Listed below are the formation energy, shear modulus and Debye temperature of 10 crystals that contain platinum, each computed at the MACE-MPA-0 level with MACE 0.3.16.

```
crystal        structure  formation energy (eV/atom)  shear modulus (GPa)  elastic Debye temperature (K)
Co3Ni3Pt2           C2/m                     -0.0262                  109                         425.19
FeCoPt              Imm2                     -0.0967                   80                         349.77
Nb12AlAgPt2         P2/m                     -0.2262                   77                         361.75
Fe4NiPd2Pt          C2/m                     -0.0841                   74                         370.07
Fe4Pt             I4/mmm                     -0.0638                   69                         359.79
MnFeCoPt            P4mm                     -0.1224                   64                         334.22
Fe2CoPt             P2/m                     -0.0530                   58                         318.64
ZrPtSiGe            Pmm2                     -0.6410                   54                         309.39
ThPt2        cubic Laves                     -1.0039                   40                         188.99
PdPt3Te5Se3           R3                     -0.2977                   25                         193.44
```

The formation energy ranged from -1.0039 eV/atom for ThPt2 to -0.0262 eV/atom for Co3Ni3Pt2. The formation energy tended to be higher where the Debye temperature was higher, with some exceptions.

Compared with Fe2CoPt, Nb12AlAgPt2 had a higher Debye temperature (361.75 K against 318.64 K) but a lower formation energy (-0.2262 eV/atom against -0.0530 eV/atom), contrary to the trend. A mean formation energy of -0.0840 eV/atom was found for the 5 crystals that contain iron, against -0.4390 eV/atom for the others.